Table of mean nearest-neighbour distance and surface energy for films that contain silicon

These are my PET-OMat-S results from UPET for 10 films that contain silicon, listing the mean nearest-neighbour distance and surface energy of each.

```
crystal           crystal structure    film  mean nearest-neighbour distance (Å)  surface energy (J/m²)
Y2AlSi2Sn(010)                 C2/m   6.2 Å                                2.754                    0.9
Si2Ge2SnC(11-20)               P3m1   5.7 Å                                2.193                    1.0
SiC(100)                       C2/m  14.9 Å                                1.736                    1.4
Pt2Si(100)                   I4/mmm   6.0 Å                                2.451                    1.5
CoNi2Si6(10-10)               P-3m1  13.0 Å                                2.297                    1.5
Zr2Si3Ge(100)                    C2   9.0 Å                                2.613                    1.5
NiSi(010)                      Pmmn   4.9 Å                                2.317                    1.7
TiTaSi2(100)                   Cmmm   7.1 Å                                2.576                    1.8
YCoIrSi2(100)                 I-4m2   6.0 Å                                2.444                    2.0
Ti2CoNiSi2(100)              Pmn2_1   7.3 Å                                2.339                    2.4
```

In this set, the mean nearest-neighbour distance and the surface energy don't seem to be connected in any obvious way.